The minimum direct gaps of crystals that contain caesium

The table below holds 11 crystals that contain caesium. Its columns give the minimum direct gaps. The values come from calculations with rev-vdW-DF2 in CP2K. The crystal structures were relaxed beforehand with r2SCAN. The mean atomic mass follows from the formula, not from the calculations.

| crystal | structure | mean atomic mass (u) | minimum direct gap (eV) |
|---|---|---|---|
| Cs2SiF6 | Fm-3m | 45 | 6.95 |
| Cs3RbLi2In2F12 | R3m | 48 | 5.42 |
| CsLuBr2Cl2 | R3m | 90 | 4.32 |
| Cs2YAgF6 | Fm-3m | 58 | 3.39 |
| Cs3RbLi2In2Cl12 | R3m | 58 | 3.27 |
| CsLiSn4Cl10 | I422 | 61 | 2.96 |
| Cs3RbLi2In2Br12 | R3m | 84 | 2.13 |
| CsYHgSe3 | Cmcm | 110 | 1.43 |
| Cs3RbLi2In2I12 | R3m | 113 | 1.02 |
| Cs2PdPt2Se4 | Fmmm | 120 | 0.79 |
| CsTaS3 | P6_3mc | 82 | 0.47 |

Crystals with a larger minimum direct gap mostly have a lower mean atomic mass. This is a tendency, not a strict rule. CsLuBr2Cl2 and CsLiSn4Cl10 do not fit the tendency. CsLuBr2Cl2 has a larger minimum direct gap (4.32 eV, against 2.96 eV for CsLiSn4Cl10). Its mean atomic mass is higher all the same (90 u, against 61 u). We see the same break with CsYHgSe3 and CsTaS3. For CsYHgSe3, the minimum direct gap is 1.43 eV. For CsTaS3, it is 0.47 eV. So CsYHgSe3 has the larger minimum direct gap of the two. Still, its mean atomic mass is higher: 110 u for CsYHgSe3 and 82 u for CsTaS3.